Transverse speed of sound, electron mean free path at 300 K and formation energy of crystals that contain silicon

The values in the table are computed ones: the transverse speed of sound, electron mean free path at 300 K and formation energy of 6 crystals that contain silicon, from PBEsol runs in the unnamed plane-wave code.

```
crystal            transverse speed of sound (km/s)  electron mean free path at 300 K (nm)  formation energy (eV/atom)
La2SiGe (Amm2)                                  2.5                                      4                     -0.8118
Nb2PtSi2 (Immm)                                 3.5                                      8                     -0.7923
Ti2VWSi4 (Pmm2)                                 2.8                                      7                     -0.4246
W2Si3Ge (P4mm)                                  4.2                                     36                     -0.3303
VWSi2Ge2 (P4/mmm)                               4.2                                     11                     -0.3129
WMoSi2Ge2 (Cmmm)                                4.3                                     28                     -0.3045
```

Sorted from the longest electron mean free path at 300 K to the shortest electron mean free path at 300 K, the list starts with W2Si3Ge at 36 nm and ends with La2SiGe at 4 nm. A longer electron mean free path at 300 K is usually found in the crystals with a higher transverse speed of sound, although not in every case. Compare WMoSi2Ge2 with W2Si3Ge. Although WMoSi2Ge2 has a higher transverse speed of sound (4.3 km/s versus 4.2 km/s), its electron mean free path at 300 K is shorter (28 nm versus 36 nm).